## Crystals of space group Imm2 that contain nitrogen: lattice parameter a and density of states near the Fermi level

Below are 7 crystals of space group Imm2 that contain nitrogen. The lattice parameter a and density of states near the Fermi level in the table come from r2SCAN+rVV10 calculations run in the unnamed code.

```
crystal   a (Å)  DOS within 0.2 eV of the Fermi level (states/eV per atom)
Nb2V2CN3  2.881                                                       0.49
ZrNb2CN2  3.173                                                       0.31
ZrHf2CN2  3.236                                                       0.25
ScB3N4    2.651                                                       0.08
ZrHfTiN3  3.151                                                       0.38
ZrV2CN2   3.036                                                       0.56
ZrMo2CN2  3.105                                                       0.39
```

Of all entries, ZrV2CN2 has the highest density of states near the Fermi level (0.56 states/eV per atom), while the density of states near the Fermi level of ScB3N4 is lowest (0.08 states/eV per atom). For this set, knowing the lattice parameter a tells you little about the density of states near the Fermi level.